For 9 crystals of four elements, the band gaps were calculated with HSE06@PBE in GPAW 26.7.0. The results are listed in the table below. The crystal structures were relaxed beforehand with PBE. The mean atomic mass follows from the formula of each crystal and therefore does not depend on the calculations.

| crystal | structure | band gap (eV) | mean atomic mass (u) |
|---|---|---|---|
| CsSrI2Cl | Pm | 4.78 | 101.96 |
| CsY2AsC | P4mm | 1.16 | 79.53 |
| AlGa3As2P2 | Cm | 1.82 | 55.99 |
| Sr2ZrHfO6 | R3m | 5.40 | 54.09 |
| Be2SiGeAs4 | I-4 | 1.13 | 52.30 |
| Ca4SnPbO8 | P2/m | 3.16 | 43.87 |
| AlGaIn2O6 | P-6m2 | 3.20 | 42.23 |
| Al2In3BN6 | Cm | 2.01 | 41.11 |
| KAs4ClO6 | P6/mmm | 4.39 | 39.19 |

No crystal in the table exceeds the band gap of Sr2ZrHfO6, which is 5.40 eV, and none falls below that of Be2SiGeAs4, which is 1.13 eV. In this set of crystals, band gap and mean atomic mass appear to be unrelated. Of the crystals in the table, 4 contain oxygen. Their mean band gap is 4.04 eV, against 2.18 eV for the remaining crystals.